**Crystals that contain hafnium: longitudinal speed of sound and shear modulus**

Listed below are the longitudinal speed of sound and shear modulus of 14 crystals that contain hafnium, as calculated in the chgnet package with CHGNet 0.3.0.

```
crystal,longitudinal speed of sound (km/s),shear modulus (GPa)
HfTi2VO8 (Pmmm),7.510,73.74
HfTi2NbO8 (Cmmm),6.733,64.77
HfV3O8 (P2/m),6.949,63.65
BaCaHf2O6 (Pmm2),5.559,62.90
HfTi2TaO8 (Cmmm),6.157,62.81
HfTiNi2O6 (R3),5.602,53.33
Hf3WO8 (P1),4.984,52.65
Hf2TiNbO8 (P-42m),5.900,49.20
Ba2HfO4 (I4/mmm),4.786,45.47
ZrHfGe2O8 (C222),6.134,41.22
HfVO4 (Pmn2_1),5.373,29.63
ZrHfTa2O8 (C222),4.475,20.31
HfV (CsCl type),4.196,19.28
K4HfCO6 (Imm2),3.883,11.71
```

The shear modulus ranges from 11.71 GPa for K4HfCO6 to 73.74 GPa for HfTi2VO8. As a general tendency, rather than a rule, the crystals with a higher shear modulus are also those with a higher longitudinal speed of sound. The tendency does not hold for BaCaHf2O6 and ZrHfGe2O8. The shear modulus is 62.90 GPa for BaCaHf2O6 and 41.22 GPa for ZrHfGe2O8, but the longitudinal speed of sound of BaCaHf2O6, 5.559 km/s, is lower than the 6.134 km/s of ZrHfGe2O8. The same irregularity appears for Ba2HfO4 relative to HfVO4. Here Ba2HfO4 has the higher shear modulus of the two, with 45.47 GPa against 29.63 GPa, and yet its longitudinal speed of sound is lower, amounting to 4.786 km/s as against 5.373 km/s for HfVO4. A mean shear modulus of 60.77 GPa is found for the 5 crystals that contain titanium, compared with 38.54 GPa for the rest of the table.